Each row is one of 18 crystals that contain tellurium. The columns give net spin moment per atom and volume per atom. Every value was calculated with rVV10, using the unnamed plane-wave code.

```
crystal	net moment per atom (μB)	volume per atom (Å³)
CoMoTeO6 (P2_12_12)	0.333	13.3
TaReTeSe3 (P3m1)	0.047	23.1
Re3WTe3Se5 (P3m1)	0.115	23.3
ReWTe2Se2 (P3m1)	0.114	24.0
VCr2Te4Se2 (C2/m)	0.654	24.8
Re3WTe6Se2 (P3m1)	0.139	25.5
ZnCoTe2 (P-4m2)	0.000	26.0
VTe2 (Pa-3)	0.997	26.4
CrTe2 (CdI2 type)	0.817	26.7
TiReMo2Te8 (Pmm2)	0.018	26.8
VPtTe4 (P2/m)	0.263	27.2
TiVTe4 (P2/m)	0.226	27.2
V2Ge2Te5 (P3m1)	0.486	27.6
CrSiTe3 (R-3)	0.600	28.4
MnGeTe3 (R-3)	0.683	28.5
VGe2SbTe5 (P3m1)	0.228	29.2
MgTiSnTe4 (R3m)	0.050	30.5
Zr2MoSnTe8 (P2/m)	0.072	31.4
```

At the top of the net spin moment per atom range is VTe2, with 0.997 μB. At the bottom is ZnCoTe2, with 0.000 μB. Knowing the net spin moment per atom of a crystal here says little about its volume per atom. A mean net spin moment per atom of 0.690 μB holds for the 3 crystals that contain chromium. The remaining ones average 0.251 μB. Not all of these crystals are known to be makeable. The calculations do not settle this. Some exist only on paper.